Table of transverse speed of sound, bulk modulus and mean nearest-neighbour distance for crystals of space group P-4m2

The table below lists the transverse speed of sound, bulk modulus and mean nearest-neighbour distance of 16 crystals of space group P-4m2, all calculated with LDA in CP2K 2026.2.

| crystal | transverse speed of sound (km/s) | bulk modulus (GPa) | mean nearest-neighbour distance (Å) |
|---|---|---|---|
| B2AsN | 6.17 | 213.7 | 1.757 |
| ScAlN2 | 4.18 | 175.3 | 1.950 |
| InBP2 | 3.33 | 104.6 | 2.198 |
| In2PN | 2.54 | 97.3 | 2.281 |
| GaAlP2 | 3.98 | 89.4 | 2.345 |
| Si3Ge | 4.45 | 91.5 | 2.346 |
| Ga2SbP | 2.86 | 69.1 | 2.441 |
| SiGe2Sn | 3.03 | 68.9 | 2.451 |
| Zn2TeSe | 2.23 | 62.3 | 2.486 |
| Ge3Sn | 2.75 | 62.5 | 2.489 |
| CdHgS2 | 1.63 | 64.6 | 2.515 |
| ZrTiCo2Sb2 | 3.20 | 161.5 | 2.540 |
| ZrTiCo2Bi2 | 2.44 | 144.2 | 2.594 |
| CdSnAs2 | 2.04 | 58.4 | 2.598 |
| Hg2TeS | 1.20 | 54.5 | 2.617 |
| Cd2TeSe | 1.63 | 50.3 | 2.674 |

The mean nearest-neighbour distance and the transverse speed of sound broadly move in opposite directions here, with a larger mean nearest-neighbour distance typically paired with a lower transverse speed of sound. One exception to this is ZrTiCo2Sb2, which has a larger mean nearest-neighbour distance than In2PN (2.540 Å against 2.281 Å), yet its transverse speed of sound of 3.20 km/s is higher than the 2.54 km/s of In2PN.

Likewise, Si3Ge has a larger mean nearest-neighbour distance than InBP2, with 2.346 Å against 2.198 Å, and still its transverse speed of sound of 4.45 km/s is higher than the 3.33 km/s found for InBP2. Cd2TeSe shows the largest mean nearest-neighbour distance in this set, 2.674 Å, and B2AsN the smallest, 1.757 Å.